**Table of volume per atom and density for crystals of two elements**

We calculated the volume per atom and density of 7 crystals of two elements with PBEsol. The runs were done in VASP. The table shows the results.

```
crystal,structure,volume per atom (Å³),density (g/cm³)
Ta4C3,R3m,12.1,14.853
Al4Ni3,R-3m,13.0,5.184
V2Co,antifluorite,13.7,6.502
NiW4,Fmmm,14.7,17.942
Pt3Sn,P6_3/mmc,16.1,18.133
NbAg,P4/nmm,17.2,9.720
InCu,R-3m,17.4,8.521
```

The volume per atom varies without a clear pattern as the density changes. The density follows from two numbers: mean atomic mass and volume per atom. Take their ratio. With u and Å³, multiply by 1.6605 for g/cm³.